For this screening we calculated the formation energy and volume per atom of 12 crystals of space group P-3m1 that contain gold using PBE as implemented in Quantum ESPRESSO, and the results are collected in the table. The column with the mean atomic mass needs no calculation, since it follows from the chemical formula.

```
crystal     mean atomic mass (u)  formation energy (eV/atom)  volume per atom (Å³)
LiAuSi2B2                   46.9                      0.1842                  13.4
CuAu2                      152.5                     -0.0089                  16.2
InCu2Au                    109.7                      0.1215                  16.7
MgScAu6                    156.4                     -0.4904                  18.1
AuPdSn2                    135.2                     -0.3480                  22.0
NaAu3O2                    107.6                     -0.2243                  22.2
TlAu3O2                    137.9                     -0.0924                  22.5
KAu3O2                     110.3                     -0.3567                  25.0
RbAu3O2                    118.1                     -0.3830                  26.9
NaAu3Se2                   128.6                     -0.2974                  28.0
Rb2MnAuCl6                  63.6                     -1.2045                  28.4
CsAu3O2                    126.0                     -0.4198                  28.8
```

CsAu3O2 stands out with the largest volume per atom in the table (28.8 Å³), and LiAuSi2B2 has the smallest volume per atom (13.4 Å³). There is a general tendency for a higher formation energy to come with a smaller volume per atom, with some exceptions.

Not every crystal fits, though. NaAu3Se2 has a formation energy of -0.2974 eV/atom against -0.4904 eV/atom for MgScAu6, but its volume per atom, at 28.0 Å³, is larger than the 18.1 Å³ of MgScAu6. The 5 crystals that contain oxygen have a mean volume per atom of 25.1 Å³, compared with 20.4 Å³ for the rest. A clean group trend shows up in NaAu3O2 22.2 Å³, KAu3O2 25.0 Å³, RbAu3O2 26.9 Å³, CsAu3O2 28.8 Å³. As one element moves down its group, the volume per atom goes up each time.